Calculated mean nearest-neighbour distance and surface energy of films that contain caesium

Below are 15 films that contain caesium with their mean nearest-neighbour distance and surface energy. The values come from calculations with MACE-MPA-0, run in MACE 0.3.16.

| crystal | crystal structure | film | mean nearest-neighbour distance (Å) | surface energy (J/m²) |
|---|---|---|---|---|
| Cs2MoCl6(111) | Fm-3m | 6.1 Å | 2.680 | 0.048 |
| Cs6IClO2(11-20) | P-6m2 | 16.2 Å | 3.029 | 0.057 |
| Cs2WCl6(111) | Fm-3m | 18.3 Å | 2.700 | 0.069 |
| CsKSnCl6(110) | F-43m | 11.1 Å | 2.698 | 0.069 |
| CsI3(001) | Pnma | 10.5 Å | 3.158 | 0.074 |
| Cs2PtC2(11-20) | P-3m1 | 5.8 Å | 2.214 | 0.133 |
| Cs2IBr(110) | P4/mmm | 15.5 Å | 3.820 | 0.149 |
| CsInO2(11-20) | P6_3/mmc | 6.8 Å | 2.312 | 0.168 |
| CsI(110) | rock salt | 16.7 Å | 3.833 | 0.180 |
| Cs2CuAgO2(010) | C2/m | 8.9 Å | 2.214 | 0.201 |
| Cs4TlCl5(110) | I4 | 7.6 Å | 3.318 | 0.226 |
| Cs2PdC2(11-20) | P-3m1 | 11.5 Å | 2.161 | 0.245 |
| CsGaS2(001) | C2/c | 16.6 Å | 2.601 | 0.365 |
| CsErSe4(100) | P4/nbm | 6.1 Å | 2.714 | 0.398 |
| CsFe2As2(101) | I4/mmm | 10.8 Å | 2.565 | 0.612 |

In this table, the mean nearest-neighbour distance does not follow the surface energy in any clear way. The surface energy is highest for CsFe2As2(101) (0.612 J/m²) and lowest for Cs2MoCl6(111) (0.048 J/m²).